The table lists density, volume per atom and formation energy for 8 crystals that contain aluminium, calculated with PET-OMAD-S in UPET 0.3.1. The column for mean atomic mass is taken from the formula, not from the calculations.

| crystal | density (g/cm³) | volume per atom (Å³) | mean atomic mass (u) | formation energy (eV/atom) |
|---|---|---|---|---|
| Sc4AlGaN6 (C2) | 4.79 | 10.4 | 30.05 | -1.59 |
| Al3PtRh2 (Cmmm) | 9.87 | 13.5 | 80.31 | -1.05 |
| AlGaIn2S6 (P1) | 3.62 | 23.8 | 51.87 | -0.70 |
| Al2Ir (antifluorite) | 8.14 | 16.7 | 82.06 | -0.61 |
| AlGa3SbN3 (Pmm2) | 5.38 | 15.4 | 49.99 | -0.37 |
| AlInAsP (Cm) | 4.29 | 24.0 | 61.92 | -0.35 |
| Al2Ga2Sb3As (R3m) | 4.81 | 27.4 | 79.20 | -0.15 |
| Al2SbAs (P-6m2) | 5.08 | 20.5 | 62.66 | -0.10 |

No crystal here exceeds the formation energy of Al2SbAs, which is -0.10 eV/atom, and none falls below that of Sc4AlGaN6, which is -1.59 eV/atom. The formation energy and the volume per atom tend to rise together: a higher formation energy usually comes with a larger volume per atom. The tendency does not hold for AlGa3SbN3 and AlGaIn2S6. The formation energy of AlGa3SbN3 is higher, at -0.37 eV/atom against -0.70 eV/atom, but its volume per atom is smaller: 15.4 Å³ against 23.8 Å³. For the 3 crystals that contain arsenic, the mean formation energy is -0.20 eV/atom. For all other crystals it is -0.86 eV/atom.